**A table of substitution energy and distance to the site's neighbours for point defects in crystals that contain phosphorus**

The table below lists the substitution energy and distance to the site's neighbours of 11 point defects in crystals that contain phosphorus. All values were calculated with PET-OMAD-S using UPET 0.3.1.

```
crystal    crystal structure                                                               defect  substitution energy (eV)  mean distance to neighbours (Å)
B4PN3                   Pmm2                                           Te-doped, cell of 32 atoms                     6.234                           2.0776
Li2CuP              P6_3/mmc                                           Pb-doped, cell of 32 atoms                     2.716                           2.8687
Ir2P            antifluorite                                           Sb-doped, cell of 24 atoms                     2.574                           2.5514
BaCuSi2P3             P2_1/m                                           Pb-doped, cell of 28 atoms                     1.718                           2.6476
TaP                  WC type                                            W-doped, cell of 36 atoms                     1.017                           2.4894
BP                      Imm2  As-doped, −1.2% biaxial strain in the (110) plane, cell of 32 atoms                     1.001                           2.0280
Nb2PC               P6_3/mmc                                           As-doped, cell of 32 atoms                     0.660                           2.6191
Ta4As3P                   C2                                           Ge-doped, cell of 32 atoms                     0.652                           2.6001
In2AsP                 P-4m2                                           Sb-doped, cell of 32 atoms                     0.447                           2.7583
Ga2AsP                   R3m                                           Te-doped, cell of 28 atoms                     0.296                           2.6483
CaCuP               P6_3/mmc                                           Zn-doped, cell of 24 atoms                     0.226                           2.3404
```

The substitution energy and the distance to the site's neighbours seem to vary independently of each other in this table. All defects here carry no charge. Their energies are given for atoms exchanged with the pure elements.